# A survey of volume per atom, effective electron mass and formation energy in crystals that contain hafnium

All entries in the table below, the volume per atom, effective electron mass and formation energy of 6 crystals that contain hafnium, are results of calculations with PBE performed in VASP 6.6.1.

```
crystal,volume per atom (Å³),electron mass (mₑ),formation energy (eV/atom)
HfGeO4 (Pmn2_1),11.2,0.3,-2.5293
Hf3GeO8 (Pmm2),11.2,0.5,-2.9479
Hf3Si3N8 (Imm2),11.7,0.5,-1.0616
LiHf2AlO6 (Pmm2),12.9,0.5,-2.9023
Ba3HfTi2O9 (P4/mmm),13.6,0.7,-3.2067
Hf4As2BrClO4 (P1),16.5,1.0,-2.1849
```

Crystals with a larger volume per atom mostly show a larger effective electron mass too, even if a few do not follow this pattern.